### Table of density and transverse speed of sound: crystals that contain zirconium

The table below lists the density and transverse speed of sound of 10 crystals that contain zirconium, all calculated with PBEsol in Quantum ESPRESSO.

```json
[
  {"crystal": "ZrIrSb (half-Heusler)", "density (g/cm³)": 10.82, "transverse speed of sound (km/s)": 2.62},
  {"crystal": "ZrCoSb (half-Heusler)", "density (g/cm³)": 8.26, "transverse speed of sound (km/s)": 3.22},
  {"crystal": "Zr3MoN4 (P-6m2)", "density (g/cm³)": 7.88, "transverse speed of sound (km/s)": 3.85},
  {"crystal": "ZrHf2SnO8 (Pmmm)", "density (g/cm³)": 7.75, "transverse speed of sound (km/s)": 3.56},
  {"crystal": "ZrHfGe2O8 (I-4)", "density (g/cm³)": 7.27, "transverse speed of sound (km/s)": 3.61},
  {"crystal": "Zr4P3N (Pm-3m)", "density (g/cm³)": 5.93, "transverse speed of sound (km/s)": 3.79},
  {"crystal": "ZrSiGeSnO8 (I-4m2)", "density (g/cm³)": 5.38, "transverse speed of sound (km/s)": 4.00},
  {"crystal": "ZrSi4GeN8 (F-43m)", "density (g/cm³)": 4.88, "transverse speed of sound (km/s)": 5.27},
  {"crystal": "ZrSiC2 (P6_3mc)", "density (g/cm³)": 4.52, "transverse speed of sound (km/s)": 3.15},
  {"crystal": "ZrSiO4 (F-43m)", "density (g/cm³)": 2.17, "transverse speed of sound (km/s)": 3.03}
]
```

If you compare transverse speed of sound with density row by row, no consistent trend shows up. Averaged over the 3 crystals that contain nitrogen, the transverse speed of sound is 4.30 km/s. For the remaining crystals it is 3.31 km/s. Whether every crystal here can be made is beyond what these calculations show. Some exist only as computed structures.